For 10 films with (010) faces, this entry gives electron affinity, mean nearest-neighbour distance, surface energy and ionisation energy as obtained from PBEsol calculations in VASP.

| crystal | crystal structure | film | electron affinity (eV) | mean nearest-neighbour distance (Å) | surface energy (J/m²) | ionisation energy (eV) |
|---|---|---|---|---|---|---|
| YSc2N3(010) | Immm | 9.3 Å | 3.32 | 2.2176 | 1.18 | 3.3 |
| ZrS2(010) | P2_1/c | 9.5 Å | 3.38 | 2.4526 | 1.06 | 4.1 |
| ZnCdSe2(010) | Cm | 6.2 Å | 3.91 | 2.4544 | 0.34 | 5.8 |
| Ga2InP3(010) | Imm2 | 17.7 Å | 4.48 | 2.3724 | 0.83 | 5.3 |
| GaIn4AsP4(010) | Cm | 6.2 Å | 4.69 | 2.4712 | 0.71 | 5.2 |
| Ag2SO4(010) | Fddd | 5.7 Å | 4.88 | 1.7141 | 0.23 | 6.3 |
| OsP2(010) | Pnnm | 8.8 Å | 5.22 | 2.2468 | 2.16 | 5.2 |
| V2O5(010) | Pmmn | 17.3 Å | 5.67 | 1.6962 | 0.68 | 6.6 |
| HfSiO4(010) | Cmmm | 9.8 Å | 5.81 | 1.8529 | 1.54 | 6.8 |
| MgZn3O4(010) | Amm2 | 7.8 Å | 5.88 | 1.8878 | 2.80 | 5.9 |

- Crystals with a larger electron affinity tend to have a higher ionisation energy as well.
- Against the trend, OsP2(010) combines a larger electron affinity than ZnCdSe2(010) (5.22 eV versus 3.91 eV) with a lower ionisation energy (5.2 eV versus 5.8 eV).
- A further exception is MgZn3O4(010): its electron affinity of 5.88 eV is larger than the 5.67 eV of V2O5(010), yet its ionisation energy of 5.9 eV is lower than that of V2O5(010) (6.6 eV).
- Between YSc2N3(010), at 3.32 eV, and MgZn3O4(010), at 5.88 eV, lie all other electron affinities of the table.